For this table I ran GPAW with PBEsol on 8 crystals of the WC type and took their lattice parameter c, Fermi velocity and mean nearest-neighbour distance from the output.

| crystal | c (Å) | mean Fermi velocity (×10⁵ m/s) | mean nearest-neighbour distance (Å) |
|---|---|---|---|
| AgPt | 4.7489 | 8.616 | 2.7611 |
| CuPt | 4.3049 | 7.525 | 2.6541 |
| AuPt | 4.7780 | 7.138 | 2.7946 |
| AlNi | 3.7863 | 6.235 | 2.4631 |
| NiMo | 4.2435 | 4.446 | 2.6183 |
| NbAs | 3.4596 | 3.355 | 2.6084 |
| TaCo | 4.1388 | 2.784 | 2.6289 |
| VMn | 4.3167 | 2.633 | 2.5357 |

Of all the crystals here, AuPt has the largest mean nearest-neighbour distance, 2.7946 Å, and AlNi the smallest mean nearest-neighbour distance, 2.4631 Å. As far as I can see, lattice parameter c and mean nearest-neighbour distance tend to rise together here. One case that goes against this is VMn and TaCo: VMn has the larger lattice parameter c of the two (4.3167 Å against 4.1388 Å), yet its mean nearest-neighbour distance of 2.5357 Å is smaller than the 2.6289 Å of TaCo. When only one element is replaced by the next one down its group, I see the mean nearest-neighbour distance increase each time: CuPt 2.6541 Å, AgPt 2.7611 Å, AuPt 2.7946 Å.